### Results for crystals that contain yttrium: formation energy and minimum direct gap

Values of formation energy and minimum direct gap for 14 crystals that contain yttrium are given below. They were calculated with VASP 6.6.1 at the PBE level. Mean atomic mass comes from the chemical formula, not from the calculations.

```
crystal,formation energy (eV/atom),mean atomic mass (u),minimum direct gap (eV)
Y2Ni2BiSb (R3m),-0.8018,104,0.96
Y2TeO2 (I4/mmm),-2.9791,67,2.21
La2LuYO6 (Cm),-3.4795,64,4.11
Y3AlInN5 (Cm),-1.1059,48,1.89
Y2ScTaO7 (Cmmm),-3.2530,47,3.21
YSc3In2N6 (Cm),-1.0995,45,1.02
YInBN3 (I4mm),0.0709,43,0.22
Y3Sc2GaN6 (P4mm),-1.4088,43,0.25
LuYAl2O6 (Pm),-3.2599,41,3.84
LuYAl2O6 (R3),-3.2706,41,5.27
YScGaN3 (I4mm),-1.0959,41,0.58
Y2MgZrO6 (P2_1/c),-3.3543,39,3.86
Y2Sc4GaN7 (R3m),-1.5294,38,0.95
YScO3 (I4/mcm),-3.3572,36,3.05
```

Of all crystals listed, LuYAl2O6 (R3) has the largest minimum direct gap (5.27 eV) and YInBN3 the smallest (0.22 eV). Where the formation energy is higher, the minimum direct gap is mostly smaller. Compare Y2Ni2BiSb with Y3Sc2GaN6. The formation energy is −0.8018 eV/atom for Y2Ni2BiSb and −1.4088 eV/atom for Y3Sc2GaN6. The minimum direct gap is 0.96 eV for Y2Ni2BiSb and 0.25 eV for Y3Sc2GaN6, so Y2Ni2BiSb has the larger minimum direct gap despite its higher formation energy. Another case is Y3AlInN5 compared with Y2Sc4GaN7. Y3AlInN5 has the higher formation energy of the two, −1.1059 eV/atom, while Y2Sc4GaN7 has −1.5294 eV/atom. However, the minimum direct gap of Y3AlInN5 is 1.89 eV, which is larger than the value for Y2Sc4GaN7, 0.95 eV.